# Computed density of states near the Fermi level and work function across films with (010) faces

Collected below are 12 films with (010) faces and their density of states near the Fermi level and work function, each value the result of an LDA calculation in CP2K 2026.2. Before these calculations, the crystal structures had been relaxed with PBE.

| crystal | crystal structure | film | DOS within 0.2 eV of the Fermi level (states/eV per atom) | work function (eV) |
|---|---|---|---|---|
| ZrGa2(010) | Cmmm | 13.0 Å | 0.359 | 4.2 |
| Si3Ge5C2(010) | Cm | 5.5 Å | 0.346 | 4.6 |
| Ca2AgSi(010) | Amm2 | 7.8 Å | 0.606 | 3.1 |
| CuAgO2(010) | C2/m | 5.7 Å | 0.676 | 6.3 |
| Ni2SiGe(010) | Pmn2_1 | 16.0 Å | 0.463 | 4.7 |
| CoNiSiGe(010) | Pmn2_1 | 5.3 Å | 1.059 | 4.7 |
| Ni2PI(010) | Cm | 3.7 Å | 0.443 | 4.9 |
| In2Ni3Sb2(010) | Cm | 10.2 Å | 0.601 | 4.7 |
| SiGe2Pb(010) | Cm | 6.3 Å | 0.334 | 4.4 |
| CoNiSi2(010) | Pmc2_1 | 17.5 Å | 0.432 | 4.2 |
| TiNiGe2(010) | Pmn2_1 | 11.8 Å | 0.593 | 4.0 |
| ZrNi(010) | Cmcm | 10.0 Å | 0.935 | 3.9 |

CoNiSiGe(010) tops the list for density of states near the Fermi level with 1.059 states/eV per atom, while SiGe2Pb(010) comes last with 0.334 states/eV per atom. Set side by side, the densities of states near the Fermi level and work functions in the table do not follow each other in any obvious way. In density of states near the Fermi level, Ca2AgSi(010) and In2Ni3Sb2(010) hardly differ (0.606 states/eV per atom and 0.601 states/eV per atom), yet the work function of Ca2AgSi(010) is 3.1 eV while that of In2Ni3Sb2(010) is 4.7 eV.